### Crystals of four elements: bulk modulus and longitudinal speed of sound

This table reports calculated bulk modulus and longitudinal speed of sound for 12 crystals of four elements. The calculations were made with CHGNet 0.3.0 in the chgnet package.

| crystal | bulk modulus (GPa) | longitudinal speed of sound (km/s) |
|---|---|---|
| ZrHfGe2O8 (C222) | 166.2 | 6.1 |
| GaCuW2O8 (P2) | 132.6 | 4.9 |
| ZrWSi2O8 (Pm) | 195.2 | 6.9 |
| AlCoAgO3 (Imm2) | 105.9 | 4.8 |
| AlGaIn2N4 (Pm) | 137.9 | 5.8 |
| Ca2ScVO6 (P2_1/c) | 137.7 | 7.5 |
| K2NaScF6 (Fm-3m) | 36.9 | 4.6 |
| LaFe2BiO6 (R3) | 90.0 | 4.5 |
| MgCdCo4O6 (P3m1) | 95.9 | 4.9 |
| KZr2BiO6 (P4/mmm) | 152.8 | 6.1 |
| Li2TiMoO6 (R3) | 67.7 | 5.1 |
| ZrHfGeO6 (P3m1) | 243.2 | 6.6 |

Crystals with a higher longitudinal speed of sound mostly have a higher bulk modulus as well. Compared with ZrHfGe2O8, Ca2ScVO6 has a higher longitudinal speed of sound, 7.5 km/s against 6.1 km/s. Its bulk modulus, however, is lower: 137.7 GPa for Ca2ScVO6 and 166.2 GPa for ZrHfGe2O8.

Taking the 4 crystals that contain zirconium as a group, I obtain a mean bulk modulus of 189.3 GPa, against 100.6 GPa for all other entries. Of the crystals in the table, ZrHfGeO6 has the highest bulk modulus (243.2 GPa) and K2NaScF6 the lowest (36.9 GPa).